Films that contain tellurium: band gap, density of states near the Fermi level and mean nearest-neighbour distance

Calculations with PBE in the unnamed code were carried out for 17 films that contain tellurium, and the resulting band gap, density of states near the Fermi level and mean nearest-neighbour distance are tabulated below.

```
crystal            crystal structure                    film  band gap (eV)  DOS within 0.2 eV of the Fermi level (states/eV per atom)  mean nearest-neighbour distance (Å)
LaScTe(100)                   P4/nmm                   8.9 Å            0.0                                                        1.1                                3.131
Ni3Te2(001)                   P2_1/m                  15.2 Å            0.0                                                        0.8                                2.513
Cr3Te4(001)                     C2/m                   6.1 Å            0.0                                                        0.8                                2.562
CrNiTe2(11-20)                 P-3m1                   8.0 Å            0.0                                                        0.8                                2.588
Mn3CdTe4(10-10)                P-3m1                  11.0 Å            0.0                                                        0.5                                2.832
TaTeS(001)                     F-43m                   5.3 Å            0.0                                                        0.5                                2.540
Pt3Te4Se2(010)                    Cm                   6.0 Å            0.0                                                        0.5                                2.564
MnPtTe2(10-10)                 P-3m1                  11.1 Å            0.0                                                        0.5                                2.729
Cd3TeS2(11-20)                 P-3m1                   6.0 Å            0.0                                                        0.5                                2.754
In2TeSe(110)                  P4/mmm                   9.2 Å            0.0                                                        0.4                                2.920
InTe(001)                          –  9 Å, In at the surface            0.0                                                        0.4                                3.109
ScSb3Te2Se(11-20)                R3m                   6.2 Å            0.0                                                        0.4                                2.816
MnTe2(001)                         –  8 Å, Mn at the surface            0.0                                                        0.4                                2.639
InCd2Te3(001)                      –  9 Å, Cd at the surface            0.0                                                        0.4                                3.044
K2SiPbTe4(010)                  C2/m                  10.5 Å            0.0                                                        0.4                                2.943
Fe2TeO6(001)                P4_2/mnm                   4.5 Å            0.0                                                        0.3                                1.884
PtSn3Te8(10-10)                P-3m1                   3.7 Å            0.0                                                        0.2                                2.851
```

Among the crystals listed, the mean nearest-neighbour distance is largest for LaScTe(100) at 3.131 Å and smallest for Fe2TeO6(001) at 1.884 Å. No clear relation between the mean nearest-neighbour distance and the density of states near the Fermi level is seen in this table. Despite almost equal values of mean nearest-neighbour distance, 3.131 Å for LaScTe(100) and 3.109 Å for InTe(001), the density of states near the Fermi level is 1.1 states/eV per atom for the one and 0.4 states/eV per atom for the other.